## Calculated lattice parameter c and mean nearest-neighbour distance for crystals of space group C222 that contain silver

Below you'll find the lattice parameter c and mean nearest-neighbour distance of 10 crystals of space group C222 that contain silver. Everything was calculated in VASP at the PBEsol level. The mean atomic mass follows directly from the chemical formula, so no calculation was needed for it.

```
crystal	c (Å)	mean nearest-neighbour distance (Å)	mean atomic mass (u)
Al8NiAgIr2	8.458	2.53	63.9
Al8Cu3Ag	8.638	2.54	42.9
Ga8AgPt	5.550	2.60	86.1
Ga8AgAu	5.401	2.61	86.3
CoAgSn8	6.392	2.68	111.6
Mg3Cu3Ag2	5.492	2.69	59.9
NiAgSn8	6.430	2.71	111.6
Mg3CuAg4	5.600	2.75	71.0
AgSn8Sb	6.646	2.92	117.9
AgAuPb8	6.787	2.94	196.2
```

There's no obvious trend connecting mean nearest-neighbour distance with lattice parameter c in these data.